I calculated the bulk modulus and Young's modulus of 16 crystals of space group Cm with PBEsol, using VASP, and the values are collected below. I list the mean atomic mass for reference. It comes from the formula, not from the calculations.

```json
[
  {"crystal": "BiSb3Te4Se2", "bulk modulus (GPa)": 34, "Young's modulus (GPa)": 52.2, "mean atomic mass (u)": 124},
  {"crystal": "GaIn2SbAs2", "bulk modulus (GPa)": 54, "Young's modulus (GPa)": 70.5, "mean atomic mass (u)": 95},
  {"crystal": "Mg3Zn2CdTe6", "bulk modulus (GPa)": 41, "Young's modulus (GPa)": 39.7, "mean atomic mass (u)": 90},
  {"crystal": "Ba2Mg4BiAs3", "bulk modulus (GPa)": 45, "Young's modulus (GPa)": 74.9, "mean atomic mass (u)": 81},
  {"crystal": "Al2GaCd3As3Se3", "bulk modulus (GPa)": 61, "Young's modulus (GPa)": 69.3, "mean atomic mass (u)": 77},
  {"crystal": "Al2InBiP2", "bulk modulus (GPa)": 63, "Young's modulus (GPa)": 82.7, "mean atomic mass (u)": 73},
  {"crystal": "Al3GaSb3P", "bulk modulus (GPa)": 59, "Young's modulus (GPa)": 82.0, "mean atomic mass (u)": 68},
  {"crystal": "Al2GaIn3As3P3", "bulk modulus (GPa)": 69, "Young's modulus (GPa)": 91.1, "mean atomic mass (u)": 65},
  {"crystal": "B6Sb5As", "bulk modulus (GPa)": 111, "Young's modulus (GPa)": 213.9, "mean atomic mass (u)": 62},
  {"crystal": "AlGa2In2P5", "bulk modulus (GPa)": 77, "Young's modulus (GPa)": 105.9, "mean atomic mass (u)": 55},
  {"crystal": "YScIn2N4", "bulk modulus (GPa)": 180, "Young's modulus (GPa)": 262.9, "mean atomic mass (u)": 52},
  {"crystal": "ScInN2", "bulk modulus (GPa)": 135, "Young's modulus (GPa)": 111.3, "mean atomic mass (u)": 47},
  {"crystal": "Sc3AlInN5", "bulk modulus (GPa)": 213, "Young's modulus (GPa)": 346.5, "mean atomic mass (u)": 35},
  {"crystal": "KLaC2O6", "bulk modulus (GPa)": 37, "Young's modulus (GPa)": 50.7, "mean atomic mass (u)": 30},
  {"crystal": "GaAl3N4", "bulk modulus (GPa)": 199, "Young's modulus (GPa)": 291.5, "mean atomic mass (u)": 26},
  {"crystal": "NaLiSi4N6", "bulk modulus (GPa)": 174, "Young's modulus (GPa)": 286.4, "mean atomic mass (u)": 19}
]
```

Of all entries, Sc3AlInN5 shows the highest Young's modulus, at 346.5 GPa, while the lowest Young's modulus belongs to Mg3Zn2CdTe6, at 39.7 GPa. Broadly, the Young's modulus rises with the bulk modulus across the table, though not in every case. Compared with BiSb3Te4Se2, Mg3Zn2CdTe6 has a higher bulk modulus (41 GPa against 34 GPa) and still a Young's modulus that is lower (39.7 GPa against 52.2 GPa). The 5 crystals that contain nitrogen have a mean Young's modulus of 259.7 GPa, the others one of 84.8 GPa.